Calculations with PBEsol in GPAW give the formation energy and degree of spin polarisation near the Fermi level of 13 crystals that contain calcium. The table collects the results. The mean atomic mass is not a result of the calculations. It follows directly from the formula.

| crystal | formation energy (eV/atom) | degree of spin polarisation (%) | mean atomic mass (u) |
|---|---|---|---|
| Ca2HfMnBi4 (P-4m2) | -0.35 | 56.99 | 143.7 |
| CaMn2CdBi4 (Pmm2) | 0.02 | 2.44 | 137.3 |
| CaHfFe4 (F-43m) | 0.01 | 21.74 | 73.7 |
| CaMn2Se3 (P-3m1) | -0.77 | 27.83 | 64.5 |
| Ba2CaIrO6 (Fm-3m) | -2.21 | 25.78 | 60.3 |
| CaHfMn4Si4 (C2/m) | -0.50 | 15.54 | 55.1 |
| BaCaRu2O6 (P4/mmm) | -1.80 | 5.77 | 47.6 |
| CaZrMn4Si4 (C2/m) | -0.53 | 12.13 | 46.3 |
| CaCo2P2 (I4/mmm) | -0.93 | 28.59 | 44.0 |
| BaCaVO4 (I4mm) | -2.73 | 83.93 | 41.8 |
| CaY2CrO6 (R-3) | -2.95 | 100.00 | 36.6 |
| Ca2FeCuO4 (P4/mmm) | -1.92 | 55.68 | 32.9 |
| CaMnB4C4 (P4/m) | 0.07 | 0.41 | 18.6 |

At the top of the range lies CaY2CrO6, with a degree of spin polarisation near the Fermi level of 100.00 %. At the bottom lies CaMnB4C4, with 0.41 %. On the whole, the formation energy is lower where the degree of spin polarisation near the Fermi level is higher. This is a tendency, not a law.

Not every pair follows this. Ca2HfMnBi4 has a degree of spin polarisation near the Fermi level of 56.99 %, and BaCaRu2O6 one of 5.77 %. The formation energy of Ca2HfMnBi4 is higher, however, at -0.35 eV/atom compared with -1.80 eV/atom. Consider the 5 crystals that contain oxygen. Their mean degree of spin polarisation near the Fermi level is 54.23 %. The remaining crystals average 20.71 %.